For 6 crystals that contain fluorine, the table gives the formation energy and band gap as calculated with MS2. The calculations were run in VASP.

| crystal | structure | formation energy (eV/atom) | band gap (eV) |
|---|---|---|---|
| CsRbNa2Be2F8 | P3 | -3.026 | 6.76 |
| RbNaBeF4 | P6_3 | -3.023 | 6.73 |
| CsCdF3 | cubic perovskite | -2.449 | 3.63 |
| K2NiF6 | Fm-3m | -2.317 | 2.86 |
| KNaNiF6 | F-43m | -2.236 | 2.80 |
| Na2NiF6 | Fm-3m | -2.180 | 2.69 |

Sorted by formation energy, the crystals fall in exactly the reverse order of that by band gap, without exception. The two ends of the band gap column are CsRbNa2Be2F8, whose value of 6.76 eV is the largest, and Na2NiF6, whose value of 2.69 eV is the smallest. If only the 3 crystals that contain nickel are considered, the mean band gap is 2.78 eV. The remaining crystals give a mean of 5.71 eV.